We calculated mean nearest-neighbour distance and density for 13 crystals that contain niobium. The runs used SevenNet-0 in SevenNet. Results are in the table. The mean atomic mass is not a calculated result. It follows from the formula.

| crystal | mean nearest-neighbour distance (Å) | density (g/cm³) | mean atomic mass (u) |
|---|---|---|---|
| Nb3Te4 (P6_3/m) | 2.8171 | 7.1 | 112.7 |
| TiNbMo2 (Imm2) | 2.7494 | 8.4 | 83.2 |
| NbMo3 (C2/m) | 2.7293 | 9.6 | 95.2 |
| Sc2TaNbSe6 (R3) | 2.6449 | 6.1 | 83.8 |
| NbFe2 (P6_3/mmc) | 2.5092 | 8.7 | 68.2 |
| ZrHfNbN3 (Imm2) | 2.2381 | 9.5 | 67.4 |
| TaNbN2 (Amm2) | 2.2287 | 11.4 | 75.5 |
| Nb2CN (Pnnm) | 2.2166 | 7.9 | 53.0 |
| TaNbVN3 (Amm2) | 2.1837 | 9.7 | 61.1 |
| TaNb5C6 (P-6) | 2.1547 | 8.0 | 59.8 |
| Nb2Ag2N3F3 (C2) | 2.0826 | 6.1 | 50.1 |
| LiNbO3 (P4mm) | 1.9545 | 3.7 | 29.6 |
| NbPO4 (Cmmm) | 1.7752 | 5.3 | 31.3 |

The mean nearest-neighbour distance of Nb3Te4 is the largest in the set (2.8171 Å). The mean nearest-neighbour distance of NbPO4 is the smallest (1.7752 Å). Crystals with a higher mean atomic mass mostly have a larger mean nearest-neighbour distance as well. NbMo3 and TiNbMo2 do not fit. With 95.2 u against 83.2 u, NbMo3 has the higher mean atomic mass. Its mean nearest-neighbour distance, 2.7293 Å, is nonetheless smaller than that of TiNbMo2, 2.7494 Å.